**Minimum direct gap and ionisation energy in films with (11-20) faces that contain nitrogen**

The following table contains the minimum direct gap and ionisation energy of 16 films with (11-20) faces that contain nitrogen. None of the values are measured. They were obtained from calculations with PBE in SIESTA.

```
crystal,crystal structure,film,minimum direct gap (eV),ionisation energy (eV)
Ga5In10As11N4(11-20),–,"11 Å, N at the surface",0.21,4.63
InN(11-20),wurtzite,9.0 Å,0.50,5.35
In3AsPN(11-20),P3m1,6.1 Å,0.64,4.72
AlGaAsN(11-20),P3m1,5.4 Å,0.85,5.06
Ga3AsPN(11-20),P3m1,5.6 Å,0.89,5.04
GaInN2(11-20),–,"7 Å, Ga at the surface",0.99,5.79
YScInN3(11-20),P3m1,10.1 Å,1.01,3.41
InAlN2(11-20),–,"7 Å, Al at the surface",1.19,5.60
ZnSiN2(11-20),P3m1,4.6 Å,1.19,5.57
Al2InN3(11-20),P3m1,6.5 Å,1.28,5.24
YScN2(11-20),–,"8 Å, Sc at the surface",1.38,2.70
Y2ScBiN4(11-20),–,"8 Å, Bi at the surface",1.42,3.00
ScAlN2(11-20),P3m1,5.0 Å,1.82,4.02
AlN(11-20),wurtzite,4.7 Å,2.07,5.33
GaAlN2(11-20),P3m1,9.5 Å,2.29,5.74
BN(11-20),wurtzite,7.7 Å,4.24,6.65
```

No clear connection between the minimum direct gap and the ionisation energy can be seen among these crystals.